The table below lists the mean nearest-neighbour distance, layer spacing and ionisation energy of 10 sheets that contain tungsten, all calculated with PBE+D3(BJ) in GPAW.

```
crystal                           form  mean nearest-neighbour distance (Å)  layer spacing (Å)  ionisation energy (eV)
W2TeSe3                       2 layers                                2.565               6.43                    4.44
WMoSe4                        3 layers                                2.530               6.39                    4.91
WMoSe2S2                      2 layers                                2.446               6.26                    5.13
W2SeS3                        2 layers                                2.428               6.19                    5.47
WS2       turned 180°, S over a hollow                                2.409               6.15                    5.29
WMoS4                         4 layers                                2.403               6.10                    5.23
WS3                           2 layers                                2.207               5.62                    5.84
WO2                           4 layers                                2.046               5.04                    6.08
WMoO4                         2 layers                                2.030               5.02                    6.37
ZnWO4                         2 layers                                1.855               6.46                    7.58
```

There is a general tendency for the ionisation energy to be lower in crystals whose mean nearest-neighbour distance is larger, even if not every pair follows it. One exception is W2SeS3 compared with WMoS4. Its mean nearest-neighbour distance of 2.428 Å exceeds the 2.403 Å of WMoS4, while its ionisation energy of 5.47 eV is higher than the 5.23 eV of WMoS4. The ionisation energy is highest for ZnWO4, at 7.58 eV, and lowest for W2TeSe3, at 4.44 eV.